For 9 crystals of space group Im-3m, the table gives elastic constant C44 and formation energy. The values come from PBEsol calculations that I run in VASP 6.6.1. The column with the mean atomic mass needs no calculation beyond the formula.

| crystal | mean atomic mass (u) | C44 (GPa) | formation energy (eV/atom) |
|---|---|---|---|
| Ta7Ag | 171.81 | 75.95 | 0.120 |
| Nb3W5 | 149.74 | 100.87 | -0.066 |
| Mn3AlPt4 | 121.51 | 107.56 | -0.414 |
| Fe4Co3Pt | 74.41 | 139.14 | 0.019 |
| Cs3RbF4 | 70.02 | 4.01 | -2.584 |
| Al3Ni4Pt | 63.85 | 152.66 | -0.588 |
| Al3Ni4Sn | 54.30 | 105.97 | -0.498 |
| Mn3AlNi4 | 53.32 | 121.60 | -0.144 |
| Sc4Al3Ru | 45.23 | 98.98 | -0.498 |

The elastic constant C44 is highest for Al3Ni4Pt, at 152.66 GPa, and lowest for Cs3RbF4, at 4.01 GPa. I see no clear relation between the mean atomic mass and the elastic constant C44 in this table. The crystals that contain platinum (3 of them) have a mean elastic constant C44 of 133.12 GPa, the others one of 84.56 GPa.